**Computed values of net spin moments per atom for crystals that contain oxygen**

The table lists the net spin moments per atom of 7 crystals that contain oxygen, calculated with TPSS in VASP 6.6.1. All structures used here had first been relaxed with PBEsol. Unlike the other columns, the mean atomic mass is taken from the formula, not from the calculations.

```
crystal,net moment per atom (μB),mean atomic mass (u)
BaSrFeBiO6 (F-43m),0.294,58.6
CsRe2O6 (Fd-3m),0.264,66.8
CePO4 (P6_222),0.167,39.2
Ir2WMoO8 (P-1),0.106,66.0
Fe2SnPbO6 (R3),0.000,53.4
MnCuO2 (P-1),0.000,37.6
BaNi2P2O8 (R-3),0.000,34.2
```

In most cases, where the net spin moment per atom is larger, the mean atomic mass is higher too. BaSrFeBiO6 and CsRe2O6 go against this tendency: BaSrFeBiO6 has the larger net spin moment per atom of the two (0.294 μB against 0.264 μB), yet its mean atomic mass, 58.6 u, is lower than that of CsRe2O6, 66.8 u.